A computational survey of effective electron mass, maximum zone-centre phonon frequency without LO shift and volume per atom in crystals of three elements

The effective electron mass, maximum zone-centre phonon frequency without LO shift and volume per atom of 6 crystals of three elements were determined by PBEsol calculations in Quantum ESPRESSO 7.5 and are presented below.

```
crystal             electron mass (mₑ)  max. phonon at Γ, no LO shift (cm⁻¹)  volume per atom (Å³)
NaBO2 (I-42d)                    0.556                                 966.5                 8.464
LiTaTe2 (P6_3/mmc)               0.399                                 340.5                22.032
TlBiBr4 (Cmmm)                   0.373                                 156.8                38.847
MgSiO3 (R-3c)                    0.365                                1049.5                10.488
Tl2IBr (P4/mmm)                  0.309                                  66.9                38.223
AlAgTe2 (P-4m2)                  0.091                                 339.8                30.041
```

The largest volume per atom in the table, 38.847 Å³, belongs to TlBiBr4, and the smallest, 8.464 Å³, to NaBO2. With some exceptions, the crystals with a larger volume per atom show a lower maximum zone-centre phonon frequency without LO shift. One departure from the trend concerns TlBiBr4 and Tl2IBr: the volume per atom of TlBiBr4 is larger (38.847 Å³ versus 38.223 Å³), yet its maximum zone-centre phonon frequency without LO shift (156.8 cm⁻¹) is higher than that of Tl2IBr (66.9 cm⁻¹).